This table gives distance to the site's neighbours, maximum atomic spin moment and gap between filled and empty levels for 6 point defects in crystals that contain oxygen. The values are not measured. They were calculated with LDA, using GPAW.

```
crystal,crystal structure,defect,mean distance to neighbours (Å),max. spin moment of an atom (μB),gap between filled and empty levels (eV)
SiO2,P4_12_12,25% B,1.446,0.1,0.000
CrClO,–,"12.5% Se, sheet",2.298,2.7,0.018
TiGeO4,Cmmm,25% N,1.961,0.3,0.000
MgZnGe2O6,R3,"Al-doped, cell of 40 atoms",1.902,0.1,0.000
Mg2TiO4,spinel,12.5% Cl,2.400,0.4,0.254
SnSiO4,Cmmm,25% N,2.038,0.3,0.093
```

The table shows a tendency for the distance to the site's neighbours to increase with the gap between filled and empty levels. Some crystals do not fit this tendency. The tendency does not hold for SnSiO4 with 25% N and CrClO with 12.5% Se. For SnSiO4 with 25% N, the gap between filled and empty levels is 0.093 eV and the distance to the site's neighbours is 2.038 Å. For CrClO with 12.5% Se, they are 0.018 eV and 2.298 Å. So SnSiO4 with 25% N has the larger gap between filled and empty levels but the smaller distance to the site's neighbours.